Listed below are 18 films with (11-20) faces, each with its electron affinity, ionisation energy and minimum direct gap as calculated with r2SCAN in VASP 6.6.1. Structural relaxation preceded these calculations and was done with PBEsol.

<table>
<tr><th>crystal</th><th>crystal structure</th><th>film</th><th>electron affinity (eV)</th><th>ionisation energy (eV)</th><th>minimum direct gap (eV)</th></tr>
<tr><td>LiNbO2(11-20)</td><td>P6_3/mmc</td><td>5.8 Å</td><td>2.555</td><td>2.74</td><td>0.2</td></tr>
<tr><td>Al3In2AsP4(11-20)</td><td>R3m</td><td>6.0 Å</td><td>4.874</td><td>5.68</td><td>0.8</td></tr>
<tr><td>SrAl2Si2(11-20)</td><td>P-3m1</td><td>12.5 Å</td><td>3.368</td><td>3.64</td><td>0.9</td></tr>
<tr><td>SnPbSe2(11-20)</td><td>R-3m</td><td>8.5 Å</td><td>3.644</td><td>4.66</td><td>1.0</td></tr>
<tr><td>CaMg2Bi2(11-20)</td><td>P-3m1</td><td>9.5 Å</td><td>3.215</td><td>4.26</td><td>1.0</td></tr>
<tr><td>AlGaSbAs(11-20)</td><td>P3m1</td><td>6.3 Å</td><td>4.557</td><td>5.26</td><td>1.1</td></tr>
<tr><td>GaIn4Sb3As2(11-20)</td><td>R3m</td><td>8.9 Å</td><td>3.809</td><td>4.89</td><td>1.1</td></tr>
<tr><td>GaInN2(11-20)</td><td>–</td><td>7 Å, Ga at the surface</td><td>4.687</td><td>5.90</td><td>1.2</td></tr>
<tr><td>SiGe2Sn(11-20)</td><td>R3m</td><td>8.2 Å, H-capped</td><td>3.350</td><td>4.68</td><td>1.4</td></tr>
<tr><td>Si3Ge(11-20)</td><td>R3m</td><td>7.8 Å, H-capped</td><td>3.403</td><td>4.83</td><td>1.4</td></tr>
<tr><td>InAlN2(11-20)</td><td>–</td><td>7 Å, Al at the surface</td><td>4.153</td><td>5.70</td><td>1.5</td></tr>
<tr><td>AlGaPN(11-20)</td><td>P3m1</td><td>7.0 Å</td><td>3.796</td><td>5.43</td><td>1.6</td></tr>
<tr><td>MgCd3Te2S2(11-20)</td><td>R3m</td><td>10.8 Å</td><td>3.924</td><td>5.67</td><td>1.7</td></tr>
<tr><td>Sc2TeSeO(11-20)</td><td>R3m</td><td>3.7 Å</td><td>4.074</td><td>5.83</td><td>1.8</td></tr>
<tr><td>AlInAsP(11-20)</td><td>R3m</td><td>8.2 Å</td><td>4.002</td><td>5.58</td><td>1.9</td></tr>
<tr><td>Ga2AsP(11-20)</td><td>R3m</td><td>3.9 Å</td><td>3.654</td><td>5.61</td><td>2.2</td></tr>
<tr><td>AlBN2(11-20)</td><td>P3m1</td><td>12.8 Å</td><td>2.340</td><td>4.58</td><td>2.3</td></tr>
<tr><td>MgGaInO4(11-20)</td><td>R3m</td><td>8.4 Å</td><td>3.926</td><td>6.24</td><td>2.3</td></tr>
</table>

As a rule, the ionisation energy tends to be higher where the electron affinity is larger. Against this tendency, Al3In2AsP4(11-20) has a larger electron affinity than MgGaInO4(11-20) (4.874 eV against 3.926 eV) but a lower ionisation energy (5.68 eV against 6.24 eV). A further exception is found for AlGaSbAs(11-20) and MgCd3Te2S2(11-20). AlGaSbAs(11-20) has the larger electron affinity (4.557 eV against 3.924 eV), yet its ionisation energy of 5.26 eV is lower than the 5.67 eV of MgCd3Te2S2(11-20). Of the crystals listed, Al3In2AsP4(11-20) has the largest electron affinity, 4.874 eV, and AlBN2(11-20) the smallest, 2.340 eV.